The maximum atomic spin moment and gap between filled and empty levels of 10 point defects in crystals that contain selenium were obtained from PBE+D3(BJ) calculations run in CP2K, and the results are tabulated here. All crystals were taken in structures that had already been relaxed with PBE.

```
crystal     crystal structure                                             defect  max. spin moment of an atom (μB)  gap between filled and empty levels (eV)
GeSeS                       –                 S vacancy, sheet, cell of 35 atoms                             0.000                                      0.00
ZnCdTeSe                 P3m1                Cd-on-Te antisite, cell of 36 atoms                             0.000                                      0.00
ZnCd5Se5S                P3m1  Zn-on-Se antisite (site 2 of 5), cell of 36 atoms                             0.000                                      0.00
La3CuGeSe7               P6_3  Cu-on-Se antisite (site 1 of 3), cell of 24 atoms                             0.224                                      0.00
Li8SeS3                 Pm-3m                Li-on-Se antisite, cell of 48 atoms                             0.286                                      0.00
Ga2TeSe                     –         Ga-on-Se antisite, sheet, cell of 36 atoms                             0.295                                      0.00
Na2SeO4                  Fddd                  Na interstitial, cell of 29 atoms                             0.328                                      0.62
Al2SeS                      –                  Sb-doped, sheet, cell of 36 atoms                             0.525                                      0.00
GeSe                        –                  Sb-doped, sheet, cell of 32 atoms                             0.596                                      0.49
K2CdSiSe4                 I-4                         Bi-doped, cell of 32 atoms                             0.860                                      0.70
```

The gap between filled and empty levels tended to follow the maximum atomic spin moment. Crystals whose maximum atomic spin moment was larger generally showed a larger gap between filled and empty levels. Sb-doped Al2SeS and the Na interstitial in Na2SeO4 went against this. With a maximum atomic spin moment of 0.525 μB, Sb-doped Al2SeS exceeded the Na interstitial in Na2SeO4, at 0.328 μB, yet the gap between filled and empty levels of Sb-doped Al2SeS was 0.00 eV and thus smaller than the 0.62 eV of the Na interstitial in Na2SeO4.